This table holds calculated minimum direct gap, effective electron mass and effective hole mass for 7 crystals of space group P-43m. The method is GLLB-SC, the program GPAW 26.7.0. These calculations use structures previously relaxed with r2SCAN. The formula alone fixes the mean atomic mass, so it is not a result of the calculations.

| crystal | minimum direct gap (eV) | mean atomic mass (u) | electron mass (mₑ) | hole mass (mₑ) |
|---|---|---|---|---|
| Sc3AlN4 | 4.647 | 27.23 | 0.44 | 3.4 |
| Mg4TeSe3 | 4.269 | 57.72 | 0.28 | 0.6 |
| Mg3ZnSe4 | 3.958 | 56.77 | 0.21 | 0.5 |
| Be4TeSe3 | 3.411 | 50.07 | 0.33 | 0.4 |
| Cu4I3Cl | 2.402 | 83.79 | 0.21 | 0.5 |
| Cu4ICl3 | 2.316 | 60.93 | 0.27 | 0.8 |
| Zn4TeSe3 | 1.913 | 78.25 | 0.11 | 0.2 |

In most cases, the crystals with the higher mean atomic mass have the smaller effective electron mass. Cu4ICl3 and Mg3ZnSe4 run against this: Cu4ICl3 has the higher mean atomic mass (60.93 u against 56.77 u), yet its effective electron mass is larger (0.27 mₑ against 0.21 mₑ). Sc3AlN4 has the largest effective electron mass, 0.44 mₑ, and Zn4TeSe3 the smallest, 0.11 mₑ.